# Crystals that contain zirconium: calculated maximum zone-centre phonon frequency without LO shift and density

For 9 crystals that contain zirconium, we calculated the maximum zone-centre phonon frequency without LO shift and density with SevenNet-l3i5, using SevenNet. The results are collected in the table below. The mean atomic mass is given for reference and follows from the formula, not from the calculations.

| crystal | structure | mean atomic mass (u) | max. phonon at Γ, no LO shift (cm⁻¹) | density (g/cm³) |
|---|---|---|---|---|
| Zr2Hf4C3N3 | Pm | 81.21 | 641.12 | 10.921 |
| ZrHf | CsCl type | 134.86 | 108.48 | 9.887 |
| Zr2HfVN2 | Amm2 | 73.32 | 590.43 | 8.361 |
| ZrHf2NbO8 | Amm2 | 55.76 | 661.34 | 8.128 |
| Zr2GeO6 | Immm | 39.01 | 643.45 | 6.013 |
| Zr2GeO6 | I4/mmm | 39.01 | 659.70 | 6.008 |
| ZrTiSn2O6 | R3m | 47.25 | 744.86 | 5.544 |
| ZrSiN2O | Cc | 32.66 | 947.18 | 3.444 |
| Li4ZrS3O | Cmc2_1 | 25.68 | 651.39 | 2.374 |

Crystals with a higher maximum zone-centre phonon frequency without LO shift tend to have a lower density, although the trend is not strict. An example that departs from the trend is ZrHf2NbO8. Its maximum zone-centre phonon frequency without LO shift of 661.34 cm⁻¹ lies above the 651.39 cm⁻¹ of Li4ZrS3O, yet its density is higher: 8.128 g/cm³ against 2.374 g/cm³. ZrHf2NbO8 and Li4ZrS3O have nearly the same maximum zone-centre phonon frequency without LO shift, 661.34 cm⁻¹ and 651.39 cm⁻¹, but clearly different densities, 8.128 g/cm³ and 2.374 g/cm³. The 6 crystals that contain oxygen have a mean maximum zone-centre phonon frequency without LO shift of 717.99 cm⁻¹, the others one of 446.68 cm⁻¹.